### Computed maximum shift of a host atom and outward shift of the neighbours for a set of point defects in crystals that contain oxygen

The entries of the following table give the maximum shift of a host atom and outward shift of the neighbours of 13 point defects in crystals that contain oxygen, as computed with MACE-MPA-0 in MACE 0.3.16.

```
crystal    crystal structure                                                                       defect  max. shift of a host atom (Å)  mean outward shift of neighbours (Å)
CsNbWO6                 Imma                                                  W vacancy, cell of 35 atoms                          0.740                                 0.272
Mg2Zn3O5                  Cm                                   Zn vacancy (site 2 of 3), cell of 29 atoms                          0.227                                 0.215
Si3SnO8                 Cmmm                                   Si vacancy (site 2 of 2), cell of 23 atoms                          0.160                                 0.112
GeSn3O8                 Cmmm                                   Sn vacancy (site 2 of 2), cell of 23 atoms                          0.131                                 0.105
AlGaCu2O4              P-3m1                                                 Cu vacancy, cell of 31 atoms                          0.049                                 0.041
TiIrO4                  Cmmm                                          Ir-on-Ti antisite, cell of 24 atoms                          0.073                                 0.031
Ir3RuO8                 Cmmm                            Ru-on-Ir antisite (site 1 of 2), cell of 24 atoms                          0.014                                -0.006
BaTiO3                  P4mm                                          Ti-on-Ba antisite, cell of 30 atoms                          0.249                                -0.045
Ba2NbGaO6             P4/mmm                                          Nb-on-Ga antisite, cell of 40 atoms                          0.102                                -0.048
MgGa2O4                 Imma                                          Ga-on-Mg antisite, cell of 28 atoms                          0.052                                -0.050
ScInCu2O4              P-3m1  Cu-on-In antisite, −1% biaxial strain in the (0001) plane, cell of 32 atoms                          0.053                                -0.053
MgIn4CdO8              F-43m                          O vacancy (next to 1 Cd and 3 In), cell of 27 atoms                          0.553                                -0.136
KIr4O8                  I4/m                                    O vacancy (site 2 of 2), cell of 25 atoms                          0.459                                -0.155
```

Neither a rising nor a falling tendency of the maximum shift of a host atom with the outward shift of the neighbours can be made out in these data. For the 3 crystals that contain gallium, the maximum shift of a host atom averages 0.068 Å. The remaining entries average 0.266 Å. Among all entries, the largest maximum shift of a host atom is found for the W vacancy in CsNbWO6 and the smallest maximum shift of a host atom for the Ru-on-Ir antisite in Ir3RuO8, with values of 0.740 Å and 0.014 Å respectively.